The table below lists entropy at 298 K and maximum zone-centre phonon frequency without LO shift for 6 crystals of two elements. All values were calculated with PET-OMAD-S in UPET 0.3.1.

\begin{tabular}{lrrr}
\hline
crystal & structure & entropy at 298 K (J/(K·mol of atoms)) & max. phonon at Γ, no LO shift (cm⁻¹) \\
\hline
YSb & rock salt & 39.9 & 161.18 \\
TaW & Fd-3m & 36.1 & 201.77 \\
ZnO & rock salt & 24.2 & 248.94 \\
FeSi & P2\_13 & 19.8 & 466.96 \\
YB2 & P6/mmm & 15.3 & 619.51 \\
SiC & Imm2 & 10.6 & 905.83 \\
\hline
\end{tabular}

The entropy at 298 K of YSb is the highest here, 39.9 J/(K·mol of atoms). The entropy at 298 K of SiC is the lowest, 10.6 J/(K·mol of atoms). Entropy at 298 K and maximum zone-centre phonon frequency without LO shift put the crystals in opposite orders. Not a single one is out of place.